**Computed density of states near the Fermi level and maximum shift of a host atom of point defects in crystals that contain cobalt**

VASP 6.6.1 was used to compute the density of states near the Fermi level and maximum shift of a host atom of 10 point defects in crystals that contain cobalt with PBEsol. The table collects the results.

| crystal | crystal structure | defect | DOS within 0.4 eV of the Fermi level (states/eV per atom) | max. shift of a host atom (Å) |
|---|---|---|---|---|
| BaCoO3 | P6_3/mmc | Co vacancy, cell of 29 atoms | 0.48 | 0.209 |
| Al6CoPt3 | P3m1 | Co-on-Al antisite (site 4 of 6), cell of 30 atoms | 0.46 | 0.074 |
| CoNi | P4/mmm | O interstitial, cell of 33 atoms | 1.17 | 0.145 |
| Co3NiSi8 | R-3m | Co-on-Si antisite (site 4 of 4), cell of 36 atoms | 0.35 | 0.050 |
| ScZrCo4 | F-43m | Sc-on-Co antisite, cell of 24 atoms | 1.19 | 0.109 |
| Al2CoRu | P4/mmm | Co vacancy, cell of 31 atoms | 0.63 | 0.035 |
| Co2NiSi6 | P-3m1 | Si-on-Ni antisite, cell of 36 atoms | 0.25 | 0.108 |
| Co2NiRuSi8 | I4/mmm | Ru interstitial, cell of 25 atoms | 0.34 | 0.138 |
| Co3Si2SeS | R3m | Si-on-S antisite, cell of 28 atoms | 0.52 | 0.128 |
| HfAl8Co4 | I4/mmm | Co vacancy, cell of 25 atoms | 0.58 | 0.076 |

In this set, the density of states near the Fermi level does not track the maximum shift of a host atom. The two seem unrelated. The 3 crystals that contain aluminium have a mean maximum shift of a host atom of 0.062 Å. The others average 0.127 Å. Similar maximum shift of a host atom does not mean similar density of states near the Fermi level. The Sc-on-Co antisite in ScZrCo4 and the Si-on-Ni antisite in Co2NiSi6 show this, with a maximum shift of a host atom of 0.109 Å and 0.108 Å but a density of states near the Fermi level of 1.19 states/eV per atom and 0.25 states/eV per atom. The Co vacancy in BaCoO3 has the largest maximum shift of a host atom in the table, at 0.209 Å. The Co vacancy in Al2CoRu has the smallest, at 0.035 Å.